The table below lists the density and mean nearest-neighbour distance of 6 crystals that contain thorium, all of which were calculated with SevenNet-0 in SevenNet 0.13.0.

| crystal | structure | density (g/cm³) | mean nearest-neighbour distance (Å) |
|---|---|---|---|
| ThOs2Ge2 | I4/mmm | 13.48 | 2.6430 |
| ThOs2Si2 | I4/mmm | 12.63 | 2.5840 |
| ThLaW2B8 | Amm2 | 9.95 | 2.0623 |
| ThSeO | P4/nmm | 9.35 | 2.6563 |
| ThNi2B2C | I4/mmm | 9.14 | 1.8971 |
| ThSiO4 | I4_1/amd | 6.55 | 1.7745 |

Crystals with a higher density tend to have a larger mean nearest-neighbour distance as well, although this is a general tendency and not a strict rule. One exception can be seen when comparing ThOs2Si2 with ThSeO. Although ThOs2Si2 has the higher density (12.63 g/cm³ against 9.35 g/cm³), its mean nearest-neighbour distance of 2.5840 Å is smaller than that of ThSeO, which is 2.6563 Å.